## Table of density and volume per atom for crystals that contain phosphorus

The table lists 7 crystals that contain phosphorus with their density and volume per atom. All values were calculated with r2SCAN+D3(BJ) in GPAW.

```
crystal  structure  density (g/cm³)  volume per atom (Å³)
LiPSe2        C2/m             3.90                  20.8
SiP           R-3m             2.41                  20.3
Ga4PN3       P-43m             5.40                  13.5
Al3As2P       P3m1             3.32                  21.8
B4PN3        P-43m             3.32                   7.3
AlSbP2       P-4m2             3.58                  24.4
GaInAsP        R3m             5.03                  24.0
```

The volume per atom ranges from 7.3 Å³ for B4PN3 to 24.4 Å³ for AlSbP2. The volume per atom does not follow the density in any clear way here. The density of a crystal follows from two numbers. One is the mean atomic mass in u. The other is the volume per atom in Å³. Their ratio, times 1.6605, is the density in g/cm³.